### Calculated lattice parameter a, lattice parameter b and lattice thermal conductivity at 300 K for crystals of space group P2/m

Calculated data: lattice parameter a, lattice parameter b and lattice thermal conductivity at 300 K of 7 crystals of space group P2/m. Method: PBEsol. Program: VASP.

```
crystal    a (Å)  b (Å)  lattice thermal conductivity at 300 K (W/(m K))
ScAl2InN4  5.247   3.06                                               14
LuScIn2N4  5.578   3.30                                                9
ScAl2GaN4  5.118   2.99                                               13
ZrHf3O8    4.822   3.21                                               16
ScAlIn2N4  5.468   3.17                                                6
FeSeS      4.580   3.45                                               27
YScIn2N4   5.602   3.33                                                7
```

- For lattice thermal conductivity at 300 K, the top value is 27 W/(m K), for FeSeS. The bottom value is 6 W/(m K), for ScAlIn2N4.
- Lattice parameter a and lattice thermal conductivity at 300 K tend to move in opposite directions. Where the lattice parameter a is larger, the lattice thermal conductivity at 300 K is mostly lower.
- An example that breaks the trend is ScAl2InN4, whose lattice parameter a of 5.247 Å is larger than the 5.118 Å of ScAl2GaN4, but whose lattice thermal conductivity at 300 K of 14 W/(m K) is higher than the 13 W/(m K) of ScAl2GaN4.
- Crystals that contain indium number 4. On average their lattice thermal conductivity at 300 K is 9 W/(m K). For the remaining crystals it is 19 W/(m K).